**Computed mean nearest-neighbour distance and surface energy for films with (11-20) faces that contain nitrogen**

Listed below are 16 films with (11-20) faces that contain nitrogen with their mean nearest-neighbour distance and surface energy, all calculated with PET-OMAD-S using UPET.

| crystal | crystal structure | film | mean nearest-neighbour distance (Å) | surface energy (J/m²) |
|---|---|---|---|---|
| Y2ScInN4(11-20) | R-3m | 6.8 Å | 2.15 | 2.008 |
| Zr4CN3(11-20) | R-3m | 6.5 Å | 2.14 | 3.008 |
| HfWCN(11-20) | P3m1 | 8.9 Å | 2.12 | 2.890 |
| AlInSbN(11-20) | R3m | 7.9 Å | 2.11 | 0.333 |
| ZrTiN2(11-20) | R-3m | 4.7 Å | 2.10 | 2.938 |
| InN(11-20) | wurtzite | 5.4 Å | 2.09 | 1.461 |
| Sc3InN4(11-20) | R-3m | 6.5 Å | 2.08 | 2.338 |
| TaWN2(11-20) | P-6m2 | 4.4 Å | 2.08 | 2.603 |
| InAlN2(11-20) | R-3m | 4.6 Å | 2.07 | 2.117 |
| Y2ScAlN4(11-20) | R3m | 6.5 Å | 2.06 | 1.947 |
| Mo2N(11-20) | R-3m | 7.3 Å | 2.04 | 3.271 |
| AlGaAsN(11-20) | R3m | 7.0 Å | 2.02 | 0.237 |
| Ga2PN(11-20) | P3m1 | 7.1 Å | 2.00 | 0.460 |
| Ti2CN(11-20) | R-3m | 6.1 Å | 1.98 | 3.464 |
| VN(11-20) | WC type | 8.2 Å | 1.97 | 3.388 |
| Sc2CuGeN4(11-20) | P-6m2 | 8.5 Å | 1.91 | 0.943 |

Of all entries, Ti2CN(11-20) has the highest surface energy (3.464 J/m²) and AlGaAsN(11-20) the lowest surface energy (0.237 J/m²). Sorting by the mean nearest-neighbour distance gives no clear order in the surface energy.